Crystals of two elements: minimum direct gap, mean nearest-neighbour distance and density

Below are the minimum direct gap, mean nearest-neighbour distance and density of 10 crystals of two elements. The values come from vdW-DF3-opt1 calculations done in Quantum ESPRESSO 7.5, not from measurement. No calculation was needed for the mean atomic mass, which is given by the formula.

```json
[
  {"crystal": "Sb2Te3", "structure": "P-3m1", "mean atomic mass (u)": 125.3, "minimum direct gap (eV)": 0.153, "mean nearest-neighbour distance (Å)": 3.0391, "density (g/cm³)": 6.3},
  {"crystal": "Sb2S3", "structure": "P-3m1", "mean atomic mass (u)": 67.9, "minimum direct gap (eV)": 0.348, "mean nearest-neighbour distance (Å)": 2.7131, "density (g/cm³)": 4.6},
  {"crystal": "CdTe", "structure": "R3m", "mean atomic mass (u)": 120.0, "minimum direct gap (eV)": 0.580, "mean nearest-neighbour distance (Å)": 2.8253, "density (g/cm³)": 5.7},
  {"crystal": "ZnTe", "structure": "wurtzite", "mean atomic mass (u)": 96.5, "minimum direct gap (eV)": 1.192, "mean nearest-neighbour distance (Å)": 2.6342, "density (g/cm³)": 5.7},
  {"crystal": "GaN", "structure": "NiAs type", "mean atomic mass (u)": 41.9, "minimum direct gap (eV)": 1.493, "mean nearest-neighbour distance (Å)": 2.1360, "density (g/cm³)": 7.1},
  {"crystal": "ZnS", "structure": "zinc blende", "mean atomic mass (u)": 48.7, "minimum direct gap (eV)": 2.006, "mean nearest-neighbour distance (Å)": 2.3229, "density (g/cm³)": 4.2},
  {"crystal": "ZnS", "structure": "P6_3mc", "mean atomic mass (u)": 48.7, "minimum direct gap (eV)": 2.035, "mean nearest-neighbour distance (Å)": 2.3220, "density (g/cm³)": 4.2},
  {"crystal": "Ga2O3", "structure": "C2/m", "mean atomic mass (u)": 37.5, "minimum direct gap (eV)": 2.156, "mean nearest-neighbour distance (Å)": 1.8722, "density (g/cm³)": 5.9},
  {"crystal": "MgTe", "structure": "R3m", "mean atomic mass (u)": 76.0, "minimum direct gap (eV)": 2.444, "mean nearest-neighbour distance (Å)": 2.7885, "density (g/cm³)": 3.8},
  {"crystal": "GaN", "structure": "rock salt", "mean atomic mass (u)": 41.9, "minimum direct gap (eV)": 2.604, "mean nearest-neighbour distance (Å)": 2.1182, "density (g/cm³)": 7.3}
]
```

In most cases, the crystal with the larger minimum direct gap has the lower mean atomic mass. An example that does not fit is MgTe, whose minimum direct gap (2.444 eV) is larger than that of GaN (NiAs type) (1.493 eV), although its mean atomic mass (76.0 u) is higher than that of GaN (NiAs type) (41.9 u). The largest minimum direct gap belongs to GaN (rock salt), at 2.604 eV. The smallest belongs to Sb2Te3, at 0.153 eV.